Table of mean nearest-neighbour distance and formation energy for crystals of space group Pmm2

Calculations with PBE in VASP 6.6.1 gave the mean nearest-neighbour distance and formation energy listed here for 12 crystals of space group Pmm2. The column of mean atomic mass is derived from the formula alone and involves no calculation.

| crystal | mean nearest-neighbour distance (Å) | formation energy (eV/atom) | mean atomic mass (u) |
|---|---|---|---|
| Hf3Ti4NbSi8 | 2.64 | -0.4620 | 65.3 |
| Y2Sc3AlIn2N8 | 2.26 | -1.1168 | 42.6 |
| Nb7MoN8 | 2.20 | -1.0348 | 53.6 |
| Al3InSbAsP2 | 2.48 | -0.3598 | 56.8 |
| CoNiPt2 | 2.54 | -0.0562 | 126.9 |
| GeSnSeS | 2.72 | -0.2922 | 75.6 |
| Ti3Al3Ru2 | 2.62 | -0.4795 | 53.3 |
| CsBiTeSe | 3.07 | -0.5130 | 137.1 |
| KNb2BiO6 | 2.14 | -2.1402 | 53.0 |
| In3Au3Sb2 | 2.80 | -0.0553 | 147.4 |
| AlIn3Sb3N | 2.59 | 0.1238 | 93.8 |
| Al2In2Sb3P | 2.62 | -0.1686 | 85.0 |

A higher mean atomic mass is, as a rule, accompanied by a larger mean nearest-neighbour distance. CoNiPt2 departs from this pattern relative to Hf3Ti4NbSi8. Its mean atomic mass is higher, 126.9 u against 65.3 u, while its mean nearest-neighbour distance is smaller, 2.54 Å against 2.64 Å.